Calculated values of density of states near the Fermi level and surface energy are reported here for 9 films with (010) faces that contain phosphorus. All calculations used r2SCAN as implemented in VASP 6.6.1.

```
crystal       crystal structure    film  DOS within 0.2 eV of the Fermi level (states/eV per atom)  surface energy (J/m²)
WP2(010)                   C2/m   6.3 Å                                                       0.51                  1.882
TaAsP(010)                 C2/m   6.7 Å                                                       0.35                  1.844
TaNbP2(010)                Pmm2  11.6 Å                                                       0.42                  2.822
MoP2(010)                Cmc2_1   5.6 Å                                                       0.50                  1.368
TiMoP2(010)                Imm2   8.2 Å                                                       0.59                  2.598
Nb4As3P(010)                 Cm   8.5 Å                                                       0.60                  2.511
Nb2AsP(010)                Imm2  11.9 Å                                                       0.48                  2.628
MoAsP(010)               Cmc2_1  17.2 Å                                                       0.26                  1.070
TaNbAsP(010)               Imm2  10.2 Å                                                       0.50                  2.648
```

The highest density of states near the Fermi level in the table belongs to Nb4As3P(010) (0.60 states/eV per atom), the lowest to MoAsP(010) (0.26 states/eV per atom). Sorting the entries by surface energy does not produce any clear trend in density of states near the Fermi level.